## Calculated distance to the site's neighbours, substitution energy and change in volume per atom of lead-doped crystals

Below are 10 lead-doped crystals with their distance to the site's neighbours, substitution energy and change in volume per atom. We computed them with PBE, using VASP.

| crystal | crystal structure | defect | mean distance to neighbours (Å) | substitution energy (eV) | change in volume (%) |
|---|---|---|---|---|---|
| ZrNbC2 | P4/mmm | Pb-doped, cell of 32 atoms | 2.373 | 8.085 | 1.5 |
| AlGaInSb3 | P3m1 | Pb-doped, +1% biaxial strain in the (0001) plane, cell of 24 atoms | 2.956 | 0.802 | 0.9 |
| HfWN2 | P-6m2 | Pb-doped, cell of 36 atoms | 2.525 | 4.276 | 1.9 |
| Al3Ag | C2/m | Pb-doped, cell of 36 atoms | 3.035 | 1.132 | 2.6 |
| In2SbP | R3m | Pb-doped, cell of 28 atoms | 2.893 | 0.841 | 1.6 |
| YAl2 | cubic Laves | Pb-doped, cell of 24 atoms | 2.937 | 0.854 | 2.3 |
| Sb | R-3m | Pb-doped, cell of 32 atoms | 3.048 | 0.114 | 0.0 |
| AuSb2 | Pa-3 | Pb-doped, cell of 24 atoms | 2.934 | 0.121 | 0.6 |
| Ga6AsP5 | R3 | Pb-doped, cell of 24 atoms | 2.704 | 1.995 | 3.9 |
| GaP | wurtzite | Pb-doped, cell of 36 atoms | 2.669 | 2.222 | 2.6 |

Where the substitution energy is higher, the distance to the site's neighbours is usually smaller. The trend fails for Pb-doped Al3Ag and Pb-doped AuSb2. Pb-doped Al3Ag has the higher substitution energy of the two, 1.132 eV against 0.121 eV. Still, its distance to the site's neighbours is larger, at 3.035 Å against 2.934 Å. The highest substitution energy is found for Pb-doped ZrNbC2 (8.085 eV), the lowest substitution energy for Pb-doped Sb (0.114 eV).

The energies refer to neutral defects. Atoms added or removed come from or go to the pure elements.